# Point defects in crystals that contain cadmium and their maximum gap near the Fermi level and distance to the site's neighbours

For 11 point defects in crystals that contain cadmium, maximum gap near the Fermi level and distance to the site's neighbours were calculated with GPAW at the PBEsol level, and the results are collected below.

```
crystal	crystal structure	defect	max. gap near the Fermi level (eV)	mean distance to neighbours (Å)
CaCd2P2	P-3m1	As-doped, cell of 30 atoms	0.82	2.824
ZnCdSe2	P-4m2	25% Cu	0.69	2.415
CdIBr	–	Se-doped, sheet, cell of 36 atoms	2.61	2.611
Cd4SeS3	P3m1	Cu-doped, cell of 32 atoms	0.70	2.323
Cd5Te4S	R3m	I-doped, cell of 30 atoms	0.28	3.017
Cd2HgF6	P-3m1	In-doped, cell of 36 atoms	1.73	2.216
CdI2	–	7.14% S, sheet	2.38	2.582
Cd2SeS	P-4m2	25% Mn	0.32	2.435
Li2ZnCdP2	R3m	Pd-doped, +2% biaxial strain in the (0001) plane, cell of 24 atoms	0.38	2.490
MgIn4CdO8	F-43m	12.5% H	2.44	2.248
CdS	zinc blende	As-doped, cell of 32 atoms	0.72	2.558
```

For maximum gap near the Fermi level, the range runs from 0.28 eV for I-doped Cd5Te4S up to 2.61 eV for Se-doped CdIBr. In this table, maximum gap near the Fermi level and distance to the site's neighbours show no clear relation to each other. Taking the 4 crystals that contain sulfur separately, their mean maximum gap near the Fermi level is 0.51 eV, and that of the others 1.58 eV.